# Single layers and their band gap and mean nearest-neighbour distance

Calculations with CP2K at the rev-vdW-DF2 level furnish the band gap and mean nearest-neighbour distance of the 8 single layers collected in the following table.

```
crystal     band gap (eV)  mean nearest-neighbour distance (Å)
PbTe                1.158                                3.038
PbSe                1.352                                2.833
TaMo3Te7Se          0.000                                2.755
Ta2BiSbSe8          0.000                                2.647
NbSnS4              0.000                                2.515
ReSnS4              0.000                                2.438
TaWS4               0.000                                2.430
AgC12               0.000                                1.574
```

Taken as a whole, the table shows the mean nearest-neighbour distance increasing with the band gap, albeit not in every case. Compare PbSe with PbTe: the band gap is larger for PbSe (1.352 eV, against 1.158 eV), whereas the mean nearest-neighbour distance is smaller (2.833 Å, against 3.038 Å).